For 6 crystals of four elements, we calculated the effective hole mass and band gap with BLYP as implemented in VASP. Before these calculations, the structures were relaxed with r2SCAN, which is a different method. Unlike the other columns, the mean atomic mass was not calculated but taken from the formula.

```
crystal      structure  hole mass (mₑ)  band gap (eV)  mean atomic mass (u)
Si6GeSnO16          C2            3.43            4.1                 25.66
LaScAl2O6        I-42m            1.10            3.1                 33.38
BaNa2SiSe4       I-42m            1.04            2.3                 65.91
BaNa2SiTe4       I-42m            0.76            1.1                 90.22
ScNbPb2O6         Amm2            0.64            2.9                 64.83
AlAgTeSe    I2_12_12_1            0.37            1.1                 85.36
```

A larger band gap generally goes with a larger effective hole mass, although not in every case. ScNbPb2O6 and BaNa2SiSe4 run against this tendency. ScNbPb2O6 has the larger band gap of the two (2.9 eV against 2.3 eV), yet its effective hole mass is smaller (0.64 mₑ against 1.04 mₑ). The effective hole mass is largest for Si6GeSnO16 and smallest for AlAgTeSe.